For this entry we calculated the gap between filled and empty levels and change in volume per atom of 10 molybdenum-doped crystals, using PBEsol as implemented in VASP.

| crystal | crystal structure | defect | gap between filled and empty levels (eV) | change in volume (%) |
|---|---|---|---|---|
| CdSiP2 | I-42d | Mo-doped, cell of 40 atoms | 0.533 | −0.94 |
| TaNbO5 | Pmc2_1 | Mo-doped, cell of 28 atoms | 0.000 | −0.92 |
| CdS | zinc blende | Mo-doped, cell of 32 atoms | 0.000 | −0.91 |
| LiNbO3 | R-3 | Mo-doped, cell of 40 atoms | 0.387 | −0.44 |
| CdSb2O6 | P-31m | Mo-doped, cell of 27 atoms | 0.000 | −0.24 |
| LiNbF6 | R-3 | Mo-doped, cell of 32 atoms | 0.083 | −0.15 |
| Na2WSnO6 | R-3 | Mo-doped, cell of 40 atoms | 2.533 | −0.13 |
| LiV2O5 | Pnma | Mo-doped, cell of 32 atoms | 0.000 | 0.17 |
| CsReO4 | I4_1/amd | Mo-doped, cell of 24 atoms | 0.000 | 0.19 |
| ZnS | P6_3mc | Mo-doped, cell of 36 atoms | 0.138 | 0.30 |

We see no clear connection between the change in volume per atom and the gap between filled and empty levels in these crystals.